## Table of minimum direct gaps for crystals of three elements

Calculated minimum direct gaps of 11 crystals of three elements. Method LDA, program PySCF 2.15.1. Prior structure relaxation: HSE06. Mean atomic mass follows from the formula, not from the calculations.

| crystal | mean atomic mass (u) | minimum direct gap (eV) |
|---|---|---|
| HfPb2Se4 (I4/mmm) | 130 | 0.39 |
| AlInAs2 (P3m1) | 73 | 0.40 |
| CaCu2Se2 (P-3m1) | 65 | 0.45 |
| Ge2TeSe (R3m) | 88 | 0.63 |
| Ba2HfSe4 (I4/mmm) | 110 | 0.66 |
| Mg3SbN (Pm-3m) | 42 | 0.73 |
| CaCu2S2 (P-3m1) | 46 | 0.91 |
| CaCu2Te2 (P-3m1) | 84 | 1.02 |
| Mg3AsN (Pm-3m) | 32 | 1.43 |
| Mg3PN (Pm-3m) | 24 | 1.88 |
| Hf2CN4 (P-3m1) | 61 | 2.63 |

Mostly, a crystal with a larger minimum direct gap has a lower mean atomic mass. Against the trend, Ba2HfSe4 has a larger minimum direct gap than AlInAs2, 0.66 eV against 0.40 eV, while its mean atomic mass of 110 u is higher than the 73 u of AlInAs2. CaCu2Te2 and CaCu2Se2 are a further exception: CaCu2Te2 has the larger minimum direct gap (1.02 eV against 0.45 eV), yet its mean atomic mass is higher (84 u against 65 u). The largest minimum direct gap belongs to Hf2CN4 at 2.63 eV, the smallest minimum direct gap to HfPb2Se4 at 0.39 eV.